### Mean nearest-neighbour distance and density of crystals with the fluorite structure

Calculations with optB88-vdW in CP2K gave the mean nearest-neighbour distance and density listed here for 13 crystals with the fluorite structure.

\begin{tabular}{lrr}
\hline
crystal & mean nearest-neighbour distance (Å) & density (g/cm³) \\
\hline
CoSi2 & 2.3272 & 4.92 \\
CeO2 & 2.3845 & 6.85 \\
YH2 & 2.2383 & 4.37 \\
ZrO2 & 2.2184 & 6.09 \\
LuH2 & 2.1607 & 9.46 \\
RuSi2 & 2.4738 & 5.60 \\
SrF2 & 2.5222 & 4.22 \\
PtSi2 & 2.5291 & 8.38 \\
SnO2 & 2.2434 & 7.20 \\
HfO2 & 2.1873 & 10.85 \\
HfS2 & 2.6963 & 6.67 \\
TiO2 & 2.0897 & 4.72 \\
CdF2 & 2.3638 & 6.14 \\
\hline
\end{tabular}

At 2.6963 Å, the mean nearest-neighbour distance of HfS2 is the largest in the table. The smallest is that of TiO2, at 2.0897 Å. The density and the mean nearest-neighbour distance show no clear relation in this table. The mean nearest-neighbour distance follows no steady trend in the series TiO2 2.0897 Å, ZrO2 2.2184 Å, HfO2 2.1873 Å.